# Calculated work function and density of states near the Fermi level for sheets that contain sulfur

Below are 6 sheets that contain sulfur. We calculated their work function and density of states near the Fermi level with PBE+rVV10L, using VASP. The structures used here come from an earlier relaxation with PBE+D3(BJ), which is another method.

```
crystal                       form  work function (eV)  DOS within 0.2 eV of the Fermi level (states/eV per atom)
NbSeS                     2 layers                 5.9                                                        0.8
TaS2     parallel, S over a hollow                 6.0                                                        0.7
VWS4                      3 layers                 5.9                                                        0.5
NbWS4                 single layer                 5.9                                                        0.5
TaWS4                 single layer                 5.8                                                        0.4
Nb2CS2                    3 layers                 5.5                                                        0.3
```

Crystals with a larger work function tend to have a higher density of states near the Fermi level as well. Take TaS2 and NbSeS. The work function of TaS2 is larger (6.0 eV vs. 5.9 eV), but its density of states near the Fermi level is lower (0.7 states/eV per atom vs. 0.8 states/eV per atom). This goes against the trend. Of all crystals in the table, NbSeS has the highest density of states near the Fermi level (0.8 states/eV per atom). Nb2CS2 has the lowest density of states near the Fermi level (0.3 states/eV per atom).